Here are calculated values for 8 films with (11-20) faces that contain sulfur, covering mean nearest-neighbour distance and electron affinity, obtained with PBEsol using VASP.

```
crystal             crystal structure                    film  mean nearest-neighbour distance (Å)  electron affinity (eV)
La2SO2(11-20)                   P-3m1                   4.0 Å                               2.3305                     1.8
Mg2Zn3S5(11-20)                   R3m                   3.9 Å                               2.2780                     3.3
MgZnSeS(11-20)                   P3m1                   4.0 Å                               2.3162                     3.3
Zn3Cd2Te2S3(11-20)                R3m                   4.1 Å                               2.3526                     3.3
LiInS2(11-20)                       –   8 Å, S at the surface                               2.4470                     3.9
Li2In2SeS3(11-20)                   –  8 Å, Se at the surface                               2.4772                     3.9
Ga4CdSb4S(11-20)                  R3m                   6.4 Å                               2.5570                     4.5
ZrHgS3(11-20)                    R-3c                  13.2 Å                               2.4166                     5.3
```

ZrHgS3(11-20) has the largest electron affinity in the table at 5.3 eV, while La2SO2(11-20) has the smallest at 1.8 eV. Crystals with a larger mean nearest-neighbour distance tend to have a larger electron affinity as well, though the trend is not strict. This does not hold for La2SO2(11-20) and Mg2Zn3S5(11-20): the mean nearest-neighbour distance of La2SO2(11-20) is larger (2.3305 Å compared with 2.2780 Å), but its electron affinity is smaller, 1.8 eV against 3.3 eV. Li2In2SeS3(11-20) versus ZrHgS3(11-20) breaks the pattern too. Although Li2In2SeS3(11-20) is the one with the larger mean nearest-neighbour distance (2.4772 Å, where ZrHgS3(11-20) has 2.4166 Å), its electron affinity is smaller, with 3.9 eV for Li2In2SeS3(11-20) compared with 5.3 eV for ZrHgS3(11-20).